The minimum direct gaps below are computed values. We got them with revPBE in GPAW, for 9 crystals of four elements. One thing to know: the crystal structures came from an earlier relaxation with PBE. The mean atomic mass isn't a calculated result. It follows straight from the formula.

\begin{tabular}{lrrr}
\hline
crystal & structure & minimum direct gap (eV) & mean atomic mass (u) \\
\hline
MgHg3SeS3 & Pm & 0.225 & 100 \\
Ba2TaBiO6 & Fm-3m & 2.680 & 76 \\
Sc2Al3BN6 & Cm & 2.708 & 22 \\
Sr2HfSnO6 & P4/mmm & 3.481 & 57 \\
Ba2HfTiO6 & P4mm & 2.549 & 60 \\
BaMgC2O6 & R-3m & 4.184 & 28 \\
Ba2TaBiO6 & R-3 & 2.620 & 76 \\
GaInTeSe & C2 & 0.507 & 98 \\
AlInN2O8 & C2 & 3.352 & 25 \\
\hline
\end{tabular}

The minimum direct gap runs from 0.225 eV for MgHg3SeS3 up to 4.184 eV for BaMgC2O6. Now compare the mean atomic mass with the minimum direct gap. A higher mean atomic mass mostly comes with a smaller minimum direct gap. The trend isn't perfect. Compare Sr2HfSnO6 with Sc2Al3BN6. Mean atomic mass: 57 u and 22 u. Minimum direct gap: 3.481 eV and 2.708 eV. So Sr2HfSnO6 has the higher mean atomic mass, but its minimum direct gap is larger. Now group them. Crystals that contain oxygen: 6 of them, mean minimum direct gap 3.144 eV. All the others: mean minimum direct gap 1.147 eV.